### Minimum optical phonon frequency and transverse speed of sound in crystals of two elements, calculated values

This entry gives minimum optical phonon frequency and transverse speed of sound for 8 crystals of two elements. The values come from MACE-MPA-0 calculations in MACE 0.3.16.

| crystal | structure | min. optical phonon at Γ (cm⁻¹) | transverse speed of sound (km/s) |
|---|---|---|---|
| CoSb2 | Pa-3 | 66.8 | 2.134 |
| CoW7 | Cmmm | 98.1 | 2.502 |
| Al5Ni | C2/m | 87.4 | 2.696 |
| Pt3Re | I4/mmm | 96.3 | 2.504 |
| Si5Sn | Imm2 | 105.9 | 3.523 |
| Al3Ag | P4/mmm | 68.2 | 2.118 |
| Al3Fe2 | I4/mmm | 170.1 | 4.319 |
| Nb2P3 | P-6m2 | 108.6 | 3.739 |

A higher minimum optical phonon frequency mostly goes with a higher transverse speed of sound in this table. Compare CoW7 with Al5Ni. CoW7 has the higher minimum optical phonon frequency (98.1 cm⁻¹ against 87.4 cm⁻¹), but its transverse speed of sound is lower (2.502 km/s against 2.696 km/s). The minimum optical phonon frequency of Al3Fe2 is 170.1 cm⁻¹, the highest here. The minimum optical phonon frequency of CoSb2 is 66.8 cm⁻¹, the lowest here.